Crystals of three elements, Young's modulus and elastic constant C12

Computed with PBE (VASP): Young's modulus and elastic constant C12 for 9 crystals of three elements.

| crystal | Young's modulus (GPa) | C12 (GPa) |
|---|---|---|
| ZnSiO3 (R32) | 210.9 | 205.02 |
| MnWAs (P4/nmm) | 99.3 | 196.93 |
| GaAuO2 (P6_3/mmc) | 145.4 | 90.24 |
| ZnSiSe3 (R3c) | 25.3 | 67.50 |
| LiMg2Pt (Heusler) | 89.7 | 59.91 |
| NaBeAs (P6_3/mmc) | 79.4 | 33.92 |
| Zn5TeS4 (I-4m2) | 77.5 | 29.17 |
| Rb2PdC2 (P-3m1) | 35.1 | 15.13 |
| BaLi4N2 (I4_1/amd) | 53.3 | 9.56 |

The Young's modulus and the elastic constant C12 tend to move together: higher Young's modulus, higher elastic constant C12. Zn5TeS4 breaks the pattern relative to ZnSiSe3, with a higher Young's modulus (77.5 GPa vs 25.3 GPa) but a lower elastic constant C12 (29.17 GPa vs 67.50 GPa). The highest Young's modulus belongs to ZnSiO3 (210.9 GPa) and the lowest to ZnSiSe3 (25.3 GPa).